For 11 crystals of space group Cmmm, the minimum direct gaps were calculated with LDA using GPAW 26.7.0, and the table gives the results. The crystal structures were relaxed beforehand with r2SCAN. The mean atomic mass column is derived from each formula rather than computed.

| crystal | mean atomic mass (u) | minimum direct gap (eV) |
|---|---|---|
| CaMgC4 | 19 | 2.701 |
| Mg5ZnO6 | 24 | 3.869 |
| SrMgC4 | 27 | 2.728 |
| Si3SnO8 | 28 | 3.445 |
| SiGe2SnO8 | 35 | 1.816 |
| TiSnO4 | 38 | 1.633 |
| Sr3ZnO4 | 49 | 1.812 |
| HfSn3O8 | 55 | 1.032 |
| HfSnO4 | 60 | 2.260 |
| Lu3NbO7 | 66 | 2.541 |
| ZnPt3O6 | 75 | 0.311 |

As the minimum direct gap increases, the mean atomic mass mostly decreases. Compare Lu3NbO7 with TiSnO4: the minimum direct gap is 2.541 eV against 1.633 eV, while the mean atomic mass is 66 u against 38 u, so Lu3NbO7 has the higher mean atomic mass despite the larger minimum direct gap. The minimum direct gap ranges from 0.311 eV for ZnPt3O6 to 3.869 eV for Mg5ZnO6.